Calculated lattice parameter c and mean nearest-neighbour distance for crystals of space group P6_3mc that contain carbon

The table lists the lattice parameter c and mean nearest-neighbour distance of 7 crystals of space group P6_3mc that contain carbon, calculated with PBE+D3(BJ) in GPAW 26.7.0.

```json
[
  {"crystal": "NbBiC2", "c (Å)": 14.194, "mean nearest-neighbour distance (Å)": 2.1170},
  {"crystal": "TaSbC2", "c (Å)": 14.313, "mean nearest-neighbour distance (Å)": 2.0978},
  {"crystal": "NbSbC2", "c (Å)": 14.229, "mean nearest-neighbour distance (Å)": 2.0933},
  {"crystal": "VBiC2", "c (Å)": 13.621, "mean nearest-neighbour distance (Å)": 2.0196},
  {"crystal": "TaPC2", "c (Å)": 11.578, "mean nearest-neighbour distance (Å)": 1.8626},
  {"crystal": "NbPC2", "c (Å)": 11.644, "mean nearest-neighbour distance (Å)": 1.8568},
  {"crystal": "VPC2", "c (Å)": 11.070, "mean nearest-neighbour distance (Å)": 1.8322}
]
```

The mean nearest-neighbour distance tends to be larger where the lattice parameter c is larger. Compare TaSbC2 and NbBiC2: the lattice parameter c is 14.313 Å against 14.194 Å, the mean nearest-neighbour distance 2.0978 Å against 2.1170 Å, so TaSbC2 combines a larger lattice parameter c with a mean nearest-neighbour distance that is smaller. Mean lattice parameter c: 11.431 Å for the 3 crystals that contain phosphorus, 14.089 Å for the rest. TaSbC2 has the largest lattice parameter c in the table (14.313 Å), and VPC2 has the smallest (11.070 Å). Series with one element replaced down its group: VPC2 11.070 Å, NbPC2 11.644 Å, TaPC2 11.578 Å. The lattice parameter c does not change monotonically.